**Calculated values of effective hole mass and band gap for crystals of space group P4/mmm that contain oxygen**

For 6 crystals of space group P4/mmm that contain oxygen, the effective hole mass and band gap were calculated with TPSS using Quantum ESPRESSO. The results are tabulated below. Before these calculations, the structures were relaxed with r2SCAN. The mean atomic masses were derived from the formulas alone.

\begin{tabular}{lrrr}
\hline
crystal & hole mass (mₑ) & mean atomic mass (u) & band gap (eV) \\
\hline
SrTiAl2O6 & 0.7 & 28.5 & 0.48 \\
SrZrAl2O6 & 0.8 & 32.9 & 1.86 \\
LaScAl2O6 & 0.8 & 33.4 & 2.18 \\
SrHfAl2O6 & 1.8 & 41.6 & 2.30 \\
La2MgTiO6 & 1.0 & 44.6 & 2.06 \\
Ba2ZrTiO6 & 1.3 & 51.0 & 2.48 \\
\hline
\end{tabular}

The effective hole mass was largest for SrHfAl2O6, with 1.8 mₑ, and smallest for SrTiAl2O6, with 0.7 mₑ. Crystals with a larger effective hole mass mostly had a larger band gap as well. An exception appeared between SrHfAl2O6 and Ba2ZrTiO6. The effective hole mass was 1.8 mₑ for SrHfAl2O6 and 1.3 mₑ for Ba2ZrTiO6, but the band gap was 2.30 eV and 2.48 eV, so the band gap of SrHfAl2O6 was smaller.